### Lattice parameter a, maximum zone-centre phonon frequency without LO shift and formation energy in crystals with the rock-salt structure

This table gives calculated values of the lattice parameter a, maximum zone-centre phonon frequency without LO shift and formation energy for 10 crystals with the rock-salt structure. The calculations were carried out with MACE-MPA-0 in MACE.

| crystal | a (Å) | max. phonon at Γ, no LO shift (cm⁻¹) | formation energy (eV/atom) |
|---|---|---|---|
| YAs | 5.8437 | 165.37 | −1.56 |
| CsBr | 7.3383 | 72.40 | −1.92 |
| YSb | 6.2192 | 144.55 | −1.17 |
| SrTe | 6.7163 | 109.78 | −1.77 |
| NaH | 4.8615 | 495.09 | −0.26 |
| TaO | 4.4599 | 312.79 | −1.31 |
| HfSi | 5.3367 | 289.29 | −0.57 |
| VC | 4.1577 | 467.87 | −0.45 |
| CdO | 4.7734 | 229.19 | −1.16 |
| YN | 4.9155 | 198.04 | −1.75 |

The values of formation energy span the interval between CsBr, at −1.92 eV/atom, and NaH, at −0.26 eV/atom. Crystals with a higher formation energy tend to have a higher maximum zone-centre phonon frequency without LO shift as well, although the relation is not strict. Not every pair follows this rule. With −1.17 eV/atom against −1.75 eV/atom, YSb has a higher formation energy than YN, but its maximum zone-centre phonon frequency without LO shift is lower: 144.55 cm⁻¹ compared with 198.04 cm⁻¹.